The following data cover 10 point defects in crystals that contain oxygen. Their gap between filled and empty levels and maximum atomic spin moment were calculated with PBEsol, using GPAW. The geometries were taken from an earlier relaxation with r2SCAN.

| crystal | crystal structure | defect | gap between filled and empty levels (eV) | max. spin moment of an atom (μB) |
|---|---|---|---|---|
| ScBO3 | R-3c | 8.33% N | 0.790 | 0.279 |
| SnSiO4 | Cmmm | 12.5% N | 0.639 | 0.322 |
| SiO2 | I-42d | N-doped, cell of 24 atoms | 0.628 | 0.292 |
| Bi2O3 | P31c | Ge-doped, cell of 40 atoms | 0.528 | 0.179 |
| TaVO5 | P2_1/m | 5% N | 0.021 | 0.231 |
| MnH4Cl2O2 | C2/m | Se-doped, cell of 36 atoms | 0.000 | 4.395 |
| SrWO4 | I4_1/a | Ta-doped, cell of 24 atoms | 0.000 | 0.118 |
| ZnSiO3 | R-3 | Au-doped, cell of 40 atoms | 0.000 | 0.494 |
| BaTiO3 | Amm2 | Ti-on-Ba antisite, cell of 30 atoms | 0.000 | 0.947 |
| BeO | P4_2/mnm | Ga-doped, cell of 32 atoms | 0.000 | 0.250 |

In this table the gap between filled and empty levels and the maximum atomic spin moment show no clear relation.